Below are 15 crystals of four elements. The columns give their density and volume per atom. These values come from MACE-MPA-0 calculations in MACE. The mean atomic mass does not come from the calculations. The formula fixes it.

```
crystal,structure,density (g/cm³),volume per atom (Å³),mean atomic mass (u)
Li2Cd2PN,R3m,4.90,16.033,47.28
NbV2BC2,P3m1,6.32,10.048,38.27
KLi6BiO6,R-3m,4.05,11.306,27.55
CoNi2RuSi4,Pm,6.46,12.526,48.72
AlIn3AsP3,Amm2,4.37,25.641,67.41
Ca2InAuO4,P4/mmm,6.53,14.485,56.99
AlIn4As2P3,R3m,4.57,26.506,72.90
PdIrRuSi6,P3m1,6.66,15.751,63.14
Sc2GaInN4,P2/m,6.03,11.371,41.31
TiV2WO8,Pm,5.72,11.164,38.47
YSc2AlN4,Pmm2,4.59,11.833,32.73
Ti2GaCuSe6,R3,5.53,21.100,70.28
ScAlIn2N4,R3m,6.46,11.498,44.70
Al3GaB2As6,Cm,4.23,20.321,51.82
Na2ZnFeAs2,P-4m2,4.54,19.329,52.84
```

Crystals with a larger volume per atom mostly have a higher mean atomic mass as well. This is a tendency, not a strict rule. Al3GaB2As6 and PdIrRuSi6 go against this tendency. Al3GaB2As6 has the larger volume per atom, 20.321 Å³ against 15.751 Å³. Yet its mean atomic mass is lower, 51.82 u against 63.14 u. Compare also Li2Cd2PN with Ca2InAuO4. The volume per atom is larger for Li2Cd2PN, at 16.033 Å³ against 14.485 Å³. The mean atomic mass does not follow. For Li2Cd2PN it is 47.28 u, and for Ca2InAuO4 it is 56.99 u, so it is lower for Li2Cd2PN.